### Crystals of space group Fd-3m that contain boron: net spin moment per atom and lattice parameter a

Entries: 10 crystals of space group Fd-3m that contain boron. For each, net spin moment per atom and lattice parameter a as calculated with PBE (VASP).

| crystal | net moment per atom (μB) | a (Å) |
|---|---|---|
| Co4Ni2Mo6B | 0.00 | 10.905 |
| Mn2FeMo3B | 0.34 | 11.179 |
| Cr2FeMo3B | 0.30 | 11.251 |
| NbV3Ni2B | 0.28 | 11.279 |
| Ti3Fe3B | 0.57 | 11.347 |
| Ni2W4B | 0.00 | 11.398 |
| Ta3Co2NiB | 0.00 | 11.408 |
| Mn2Mo4B | 0.38 | 11.450 |
| Ta4Cr2B | 0.00 | 11.885 |
| Mg8Fe4B | 0.61 | 12.166 |

In this set, net spin moment per atom does not follow lattice parameter a in any clear way. Similar lattice parameter a, different net spin moment per atom: Ta3Co2NiB (11.408 Å, 0.00 μB) and Mn2Mo4B (11.450 Å, 0.38 μB). Mean net spin moment per atom: 0.45 μB for the 4 crystals that contain iron, 0.11 μB for the others.